## Computed band gap, longitudinal speed of sound, density and lattice parameter a: crystals with the zinc-blende structure

This page collects calculated band gap, longitudinal speed of sound, density and lattice parameter a for 12 crystals with the zinc-blende structure. The calculations were carried out in VASP 6.6.1 at the LAK level.

| crystal | band gap (eV) | longitudinal speed of sound (km/s) | density (g/cm³) | a (Å) |
|---|---|---|---|---|
| AlSb | 1.69 | 4.928 | 4.013 | 6.2670 |
| SiSn | 1.02 | 5.252 | 4.295 | 6.1003 |
| HgS | 0.00 | 3.231 | 6.990 | 6.0467 |
| InP | 1.35 | 5.062 | 4.536 | 5.9768 |
| CdS | 1.74 | 4.128 | 4.501 | 5.9727 |
| SiGe | 1.18 | 6.673 | 3.775 | 5.6170 |
| GaP | 2.29 | 6.231 | 3.981 | 5.5188 |
| AlP | 2.40 | 8.462 | 2.317 | 5.4973 |
| BAs | 1.74 | 7.986 | 5.055 | 4.8297 |
| BP | 1.78 | 11.819 | 2.938 | 4.5544 |
| SiC | 2.19 | 12.510 | 3.199 | 4.3665 |
| BN | 5.48 | 16.422 | 3.455 | 3.6270 |

The highest longitudinal speed of sound in the table is found for BN (16.422 km/s), the lowest for HgS (3.231 km/s). In general, the longitudinal speed of sound is lower where the lattice parameter a is larger. An exception is found for SiSn and CdS: the lattice parameter a of SiSn is larger (6.1003 Å against 5.9727 Å), yet its longitudinal speed of sound is higher (5.252 km/s against 4.128 km/s). The 3 crystals that contain boron have a mean longitudinal speed of sound of 12.076 km/s, the others one of 6.275 km/s. The longitudinal speed of sound decreases at every step down the group in the series BN 16.422 km/s, BP 11.819 km/s, BAs 7.986 km/s.